Let's look at 14 point defects in crystals that contain bismuth. We use the unnamed code with PBEsol to calculate their maximum shift of a host atom and maximum gap near the Fermi level, and the table sums them up.

```
crystal,crystal structure,defect,max. shift of a host atom (Å),max. gap near the Fermi level (eV)
Bi2Sb2Te5S,P1,"Te vacancy (site 1 of 5), cell of 29 atoms",0.4,0.205
Al2In2BiP3,Pm,"Bi-on-In antisite (next to 1 Bi and 3 P), cell of 32 atoms",0.2,0.217
CaZnBiF,P4/nmm,"H interstitial, cell of 33 atoms",1.2,0.252
Ba2TaBiO6,R-3,"Bi-on-Ta antisite, cell of 40 atoms",0.2,0.311
YNiBi,half-Heusler,"Bi interstitial, cell of 25 atoms",0.2,0.323
Mg3BiSb,P3m1,"O interstitial, −0.8% biaxial strain in the (0001) plane, cell of 46 atoms",0.8,0.337
LaScFeBiO6,R3,"F interstitial, cell of 31 atoms",1.2,0.415
CaCdBi4O12,Pm,"O vacancy (site 6 of 8), cell of 35 atoms",0.5,0.466
ZrAg3Bi3S8,R-3m,"Ag-on-S antisite (5-fold site), cell of 30 atoms",0.6,0.509
Bi5SbTe9,–,"Bi-on-Te antisite (site 7 of 9), sheet, cell of 30 atoms",0.1,0.723
RbBiTe2,P6_3/mmc,"Rb interstitial, cell of 33 atoms",0.9,1.003
CdBiBrO2,P2_1/m,"Cd interstitial, cell of 31 atoms",0.6,1.114
InBiSe3,–,"In-on-Bi antisite, sheet, cell of 35 atoms",0.1,1.123
ScAlBi2O6,R3,"Li interstitial, cell of 41 atoms",0.4,2.660
```

The maximum gap near the Fermi level runs from 0.205 eV for the Te vacancy in Bi2Sb2Te5S up to 2.660 eV for the Li interstitial in ScAlBi2O6. Knowing the maximum shift of a host atom of a crystal here tells us little about its maximum gap near the Fermi level.